Density of states near the Fermi level and maximum atomic spin moment of point defects in crystals that contain silver

The density of states near the Fermi level and maximum atomic spin moment shown below for 9 point defects in crystals that contain silver were calculated with PBE, with every run done in Quantum ESPRESSO 7.5.

```
crystal	crystal structure	defect	DOS within 0.4 eV of the Fermi level (states/eV per atom)	max. spin moment of an atom (μB)
TiAg3	Cu3Au type	25% Hf	1.538	0.006
AlNiAg	I4mm	Co-doped, cell of 27 atoms	0.430	0.582
Al3CoAg2	P3m1	Cd-doped, cell of 24 atoms	0.469	0.744
VAlAg2O4	P-3m1	O interstitial, cell of 33 atoms	0.228	1.076
Ni3Ag3Sn2	P-4m2	16.7% Fe	0.592	2.441
Zn5Ni4Ag	P4/mmm	25% Fe	0.452	2.454
Ag	fcc	6.25% Fe	0.451	3.071
Ni4CuAgSn2	R-3m	25% Mn	0.633	3.466
LiMg3Ag4	Im-3m	Mn-doped, cell of 32 atoms	0.356	4.088
```

Mn-doped LiMg3Ag4 has the largest maximum atomic spin moment in the set, at 4.088 μB, while the smallest maximum atomic spin moment belongs to TiAg3 with 25% Hf, at 0.006 μB. Across the table, the maximum atomic spin moment does not follow the density of states near the Fermi level in any obvious way. If we split the table into crystals that contain aluminium and those that do not, the 3 in the first group have a mean maximum atomic spin moment of 0.801 μB and the rest a mean of 2.588 μB.